Density, Debye temperature, Poisson's ratio and shear modulus of crystals of space group C2

Below are the density, Debye temperature, Poisson's ratio and shear modulus of 7 crystals of space group C2. They come from SevenNet-l3i5 calculations in SevenNet 0.13.0.

| crystal | density (g/cm³) | elastic Debye temperature (K) | Poisson's ratio | shear modulus (GPa) |
|---|---|---|---|---|
| Ga2In3As5 | 5.24 | 242 | 0.2926 | 25.21 |
| Ge2SnO6 | 4.27 | 261 | 0.2659 | 16.49 |
| TiGe4SnO12 | 4.38 | 438 | 0.2682 | 43.69 |
| SiGe2Sn3N8 | 5.74 | 452 | 0.3229 | 58.94 |
| Zr3Ge3N8 | 5.49 | 457 | 0.3249 | 57.12 |
| ScInSiGeO7 | 4.45 | 497 | 0.3290 | 53.53 |
| ZrHfN2 | 10.34 | 500 | 0.2919 | 122.43 |

A trend links the two properties. When the density is higher, the shear modulus is usually higher as well. Compare Ga2In3As5 with TiGe4SnO12. The density of Ga2In3As5 is higher, at 5.24 g/cm³ against 4.38 g/cm³. But its shear modulus is lower, at 25.21 GPa against 43.69 GPa. The mean density is 7.19 g/cm³ among the 3 crystals that contain nitrogen and 4.58 g/cm³ among the remaining ones. The density is highest for ZrHfN2, at 10.34 g/cm³, and lowest for Ge2SnO6, at 4.27 g/cm³.